**Distance to the site's neighbours and change in volume per atom of nickel-doped crystals that contain platinum**

For each of 10 nickel-doped crystals that contain platinum, the distance to the site's neighbours and change in volume per atom were calculated with SevenNet-0, using SevenNet 0.13.0, and are entered in the table.

```
crystal,crystal structure,defect,mean distance to neighbours (Å),change in volume (%)
Fe3Co5Pt2,P4/mmm,"Ni-doped, cell of 40 atoms",2.4503,1.28
YPt3,Cu3Au type,"Ni-doped, cell of 32 atoms",2.8825,-0.64
Pt2Si,Fmmm,"Ni-doped, +1.2% biaxial strain in the (110) plane, cell of 24 atoms",2.6732,-0.82
Pt5Rh3,I4/mmm,"Ni-doped, cell of 32 atoms",2.7253,-0.94
PdPtSi,half-Heusler,"Ni-doped, cell of 24 atoms",2.3963,-1.10
Zr3TiPt4Si4,Pm,"Ni-doped, cell of 24 atoms",2.7853,-1.14
PtSi,Pnma,"Ni-doped, cell of 32 atoms",2.6200,-1.26
Ga3Pt2,P-3m1,"Ni-doped, cell of 30 atoms",2.6631,-1.39
Cu2Pt,P-3m1,"Ni-doped, cell of 27 atoms",2.6541,-1.52
Zn2Pt,antifluorite,"Ni-doped, cell of 24 atoms",2.4957,-2.01
```

The change in volume per atom does not follow the distance to the site's neighbours in any obvious way across these crystals. The largest distance to the site's neighbours in the table is that of Ni-doped YPt3 (2.8825 Å), the smallest that of Ni-doped PdPtSi (2.3963 Å).